## Overview of the mean nearest-neighbour distance and surface energy of films with (001) faces

The table below lists the mean nearest-neighbour distance and surface energy of 13 films with (001) faces, which I calculated with PET-OMat-S in UPET 0.3.1.

```
crystal	crystal structure	film	mean nearest-neighbour distance (Å)	surface energy (J/m²)
ZrSi2(001)	Cmcm	9.2 Å	2.55	1.53
OsSe2(001)	Pa-3	5.9 Å	2.42	1.04
Ta(001)	bcc	4.9 Å	2.75	2.42
OsSi(001)	P2_13	7.1 Å	2.42	2.53
CoRh(001)	P2/m	12.6 Å	2.53	1.87
Ni(001)	fcc	5.3 Å	2.45	2.46
SnSe(001)	rock salt	15.1 Å	2.89	0.14
PbS(001)	rock salt	9.0 Å	2.90	0.24
ZrAs2(001)	Pnma	9.1 Å	2.66	1.14
HfN(001)	rock salt	13.6 Å	2.23	1.10
Co6Ru(001)	C2/m	11.0 Å	2.44	2.73
SrSi2(001)	P4_332	9.7 Å	2.65	0.70
NiS(001)	rock salt	9.3 Å	2.28	0.23
```

I could not identify a clear trend linking the surface energies to the mean nearest-neighbour distances in this set. The mean nearest-neighbour distance ranges from 2.23 Å for HfN(001) to 2.90 Å for PbS(001).